## Band gaps of crystals of space group I4_1/a

Using HSE06 in the unnamed code, we computed the band gaps of 6 crystals of space group I4_1/a. The table summarizes what came out. Keep in mind that the geometries come from an earlier relaxation with r2SCAN. The mean atomic mass in the table is not a calculated result. It follows directly from the formula.

```
crystal  mean atomic mass (u)  band gap (eV)
LaNbO4                     49            5.8
YVO4                       34            4.4
MoPbO4                     61            3.7
CaWS4                      59            1.7
LaNbSe4                    91            1.5
LuNbS4                     66            1.4
```

Sorting by band gap and by mean atomic mass gives broadly opposite orders, since crystals with a larger band gap tend to have a lower mean atomic mass. When LaNbO4 and YVO4 are compared, the tendency is reversed: LaNbO4 has the larger band gap, 5.8 eV against 4.4 eV, yet its mean atomic mass is higher, 49 u against 34 u. The band gap spans a range from 1.4 eV for LuNbS4 up to 5.8 eV for LaNbO4. The mean band gap is 4.6 eV among the 3 crystals that contain oxygen and 1.5 eV among those that do not.